Calculated minimum direct gap and ionisation energy for films that contain aluminium

Minimum direct gap and ionisation energy of 10 films that contain aluminium, from PBE calculations in SIESTA. Before these calculations, all structures were relaxed with PBEsol.

<table>
<tr><th>crystal</th><th>crystal structure</th><th>film</th><th>minimum direct gap (eV)</th><th>ionisation energy (eV)</th></tr>
<tr><td>ScZnAlO4(11-20)</td><td>R3m</td><td>8.0 Å</td><td>3.332</td><td>5.8</td></tr>
<tr><td>Al2GaIn2P5(11-20)</td><td>R3m</td><td>4.0 Å</td><td>2.183</td><td>5.6</td></tr>
<tr><td>Al5Ga2In3N10(11-20)</td><td>–</td><td>8 Å, Ga at the surface</td><td>1.385</td><td>5.5</td></tr>
<tr><td>AlIn4Sb2P3(010)</td><td>R3m</td><td>4.3 Å</td><td>1.824</td><td>5.1</td></tr>
<tr><td>AlGa2As2N(100)</td><td>Imm2</td><td>3.7 Å</td><td>0.451</td><td>4.7</td></tr>
<tr><td>AlIn2Sb2As(11-20)</td><td>P3m1</td><td>8.8 Å</td><td>1.210</td><td>4.7</td></tr>
<tr><td>AlGa2SbAs2(100)</td><td>Imm2</td><td>8.3 Å</td><td>0.850</td><td>4.6</td></tr>
<tr><td>ScAl2InN4(110)</td><td>Imma</td><td>10.8 Å</td><td>1.612</td><td>4.2</td></tr>
<tr><td>Sc3Al2N5(100)</td><td>C2/m</td><td>13.2 Å</td><td>0.967</td><td>3.7</td></tr>
<tr><td>Sc3AlInN5(110)</td><td>I4mm</td><td>8.9 Å</td><td>0.843</td><td>3.6</td></tr>
</table>

Minimum direct gap ranges from 0.451 eV for AlGa2As2N(100) to 3.332 eV for ScZnAlO4(11-20). Where minimum direct gap is larger, ionisation energy is mostly higher as well.

An exception is Sc3Al2N5(100): its minimum direct gap is larger than that of AlGa2As2N(100) (0.967 eV against 0.451 eV), yet its ionisation energy is lower (3.7 eV against 4.7 eV). Minimum direct gap hardly separates AlGa2SbAs2(100) and Sc3AlInN5(110) (0.850 eV, 0.843 eV), but ionisation energy does (4.6 eV, 3.6 eV).